## Density, volume per atom and density of states near the Fermi level of crystals of space group Amm2, computed values

The density, volume per atom and density of states near the Fermi level of the 11 crystals of space group Amm2 in the following table are calculated values, obtained with AM05 as implemented in VASP 6.6.1. The mean atomic mass listed in the table is not a result of the calculations but follows directly from the chemical formula.

| crystal | density (g/cm³) | mean atomic mass (u) | volume per atom (Å³) | DOS within 0.2 eV of the Fermi level (states/eV per atom) |
|---|---|---|---|---|
| Si5Pb3 | 5.90 | 95 | 26.80 | 0.28 |
| TaWMo2P4 | 9.83 | 85 | 14.37 | 0.38 |
| Hf2Ti7 | 7.25 | 77 | 17.61 | 0.94 |
| Ta2VCN2 | 11.51 | 75 | 10.89 | 0.21 |
| TaCr2WP4 | 9.22 | 74 | 13.34 | 0.45 |
| Nb2WCN2 | 10.69 | 68 | 10.61 | 0.13 |
| TaNb2CN2 | 10.33 | 68 | 10.90 | 0.45 |
| LiNi3Cu3Sn | 8.43 | 62 | 12.13 | 0.49 |
| Mo2Si3Ge | 7.11 | 58 | 13.58 | 0.09 |
| LiNi3Cu3Ge | 8.29 | 56 | 11.17 | 0.47 |
| V2Si3Ge | 5.55 | 43 | 12.90 | 0.41 |

In general, a larger volume per atom goes along with a lower density in this set. The tendency does not hold for every pair. TaWMo2P4 has the larger volume per atom (14.37 Å³ against 11.17 Å³ for LiNi3Cu3Ge), yet its density of 9.83 g/cm³ is higher than that of LiNi3Cu3Ge, at 8.29 g/cm³. Density is the mean atomic mass over the volume per atom, so TaWMo2P4 can be denser than LiNi3Cu3Ge while having the larger volume per atom only if its atoms are heavier. They are, averaging 85 u against 56 u. The comparison of Hf2Ti7 with V2Si3Ge yields an exception too, because the volume per atom of Hf2Ti7 is larger (17.61 Å³ against 12.90 Å³) and yet its density is higher, 7.25 g/cm³ as opposed to 5.55 g/cm³ for V2Si3Ge. With a mean atomic mass of 77 u, against 43 u for V2Si3Ge, Hf2Ti7 ends up denser even though each of its atoms occupies more volume. Density equals mean atomic mass divided by volume per atom, and here the mass wins. These results say nothing about whether each of the crystals can be made, and several exist only on paper.